**Computed maximum zone-centre phonon frequency without LO shift, formation energy and mean nearest-neighbour distance of crystals that contain germanium**

Listed: 14 crystals that contain germanium, with their maximum zone-centre phonon frequency without LO shift, formation energy and mean nearest-neighbour distance from MACE-MPA-0 calculations in MACE 0.3.16. These calculations do not show whether all of these crystals can be made. Some of them exist only on paper.

```
crystal       structure  max. phonon at Γ, no LO shift (cm⁻¹)  formation energy (eV/atom)  mean nearest-neighbour distance (Å)
Zr2GeO6              C2                                 840.3                     −2.7536                                1.861
Zr2GeSnO8          Cmm2                                 735.6                     −2.5719                                2.006
Cd2GeSn2O8         C2/m                                 699.3                     −1.5237                                2.019
ZrNbGeO6           P3m1                                 678.4                     −2.4381                                2.035
Si2Ge2PbC          Imm2                                 675.3                      0.4053                                2.239
NbW4Si9Ge          I4mm                                 406.4                     −0.3370                                2.618
Si5Ge5Sn2          P3m1                                 387.2                      0.0803                                2.454
SiGe        zinc blende                                 315.7                      0.0272                                2.416
Mn2AlGaGe2         P4mm                                 286.4                     −0.1953                                2.493
Ni2PdRuGe4           Pm                                 254.5                     −0.3185                                2.431
Pd8SiGe3          P-6m2                                 252.7                     −0.4471                                2.579
ZrGe2              Cmcm                                 245.7                     −0.6093                                2.696
Ge4TeSeS2          C2/m                                 184.0                     −0.1573                                2.728
Ge3PbTeSe3       P4/mmm                                 148.7                     −0.1747                                2.949
```

Ge3PbTeSe3 has the largest mean nearest-neighbour distance in the table, 2.949 Å, and Zr2GeO6 the smallest, 1.861 Å. Crystals with a larger mean nearest-neighbour distance mostly have a lower maximum zone-centre phonon frequency without LO shift. An exception: the mean nearest-neighbour distance of NbW4Si9Ge is larger than that of Ni2PdRuGe4 (2.618 Å against 2.431 Å), but its maximum zone-centre phonon frequency without LO shift is higher (406.4 cm⁻¹ against 254.5 cm⁻¹).